**Calculated formation energy, elastic constant C11, elastic constant C33 and elastic constant C13 of crystals that contain iodine**

The table below lists the formation energy, elastic constant C11, elastic constant C33 and elastic constant C13 of 10 crystals that contain iodine, all calculated with PBEsol in VASP.

```
crystal,formation energy (eV/atom),C11 (GPa),C33 (GPa),C13 (GPa)
NaSr2SiI (P4mm),-0.580,40,25.7,2
Cs2RbI3 (I4/mmm),-1.675,16,25.6,3
Cs2Mg2I3Br3 (P-6m2),-1.629,24,34.8,4
K3IBr2 (P-6m2),-1.738,20,30.6,9
CsGeI3 (R3m),-1.016,34,24.0,11
BaNa2IN (P4/mmm),-0.619,54,82.2,12
K2AgI3 (P-3m1),-1.144,23,28.8,15
Na2AgI3 (P-3m1),-1.030,36,32.9,18
Sr2BIN2 (R-3m),-1.387,80,72.7,28
Sc3C2I (P-3m1),-0.788,236,172.2,41
```

In this set, no crystal exceeds NaSr2SiI in formation energy (-0.580 eV/atom), and none falls below K3IBr2 (-1.738 eV/atom). There is a general tendency for the formation energy to be higher where the elastic constant C11 is higher. A counterexample is provided by Sr2BIN2 and CsGeI3. With an elastic constant C11 of 80 GPa, Sr2BIN2 lies above CsGeI3 at 34 GPa, but its formation energy, at -1.387 eV/atom, is lower than the -1.016 eV/atom found for CsGeI3. The pair of Sc3C2I and NaSr2SiI also runs against the trend. The elastic constant C11 of Sc3C2I is higher, at 236 GPa compared with 40 GPa for NaSr2SiI, but its formation energy of -0.788 eV/atom is lower than the -0.580 eV/atom found for NaSr2SiI. The 3 crystals that contain sodium have a mean formation energy of -0.743 eV/atom, the others one of -1.340 eV/atom.